Crystals that contain tin: Debye temperature, elastic constant C12 and longitudinal speed of sound

We calculated the Debye temperature, elastic constant C12 and longitudinal speed of sound of 13 crystals that contain tin with PET-OMat-S, using UPET 0.3.1, and collected the results in the table below.

```
crystal                elastic Debye temperature (K)  C12 (GPa)  longitudinal speed of sound (km/s)
Li2WSnO6 (R3)                                 556.71      52.54                                6.26
SnC (zinc blende)                             470.96      78.88                                5.97
Hf2SiSnO8 (I-4m2)                             297.49     209.48                                5.73
HfTi5Sn4 (P4/m)                               332.46      80.64                                4.89
SnS2 (Pa-3)                                   260.33      62.12                                4.65
MgSnPbS3 (P3m1)                               270.11      36.41                                4.25
Mg2Sn (antifluorite)                          255.76      26.62                                4.20
ThPtSn (half-Heusler)                         215.71      73.32                                3.82
AuPd5Sn6 (P-3m1)                              180.66      84.89                                3.60
MgAgSn (half-Heusler)                         190.87      45.56                                3.54
NiAg2Sn (P3m1)                                162.22      68.48                                3.31
La3Sn (Cu3Au type)                            183.15      33.54                                3.20
InAu2SnSb (P3m1)                               70.14      62.97                                2.54
```

Broadly speaking, the crystals whose longitudinal speed of sound is higher are also the ones whose Debye temperature is higher. The trend does not hold for Hf2SiSnO8 and HfTi5Sn4. The longitudinal speed of sound is 5.73 km/s for Hf2SiSnO8 and 4.89 km/s for HfTi5Sn4, while the Debye temperature is 297.49 K for Hf2SiSnO8, which is lower than the 332.46 K of HfTi5Sn4. For the longitudinal speed of sound, the range runs from 2.54 km/s for InAu2SnSb up to 6.26 km/s for Li2WSnO6.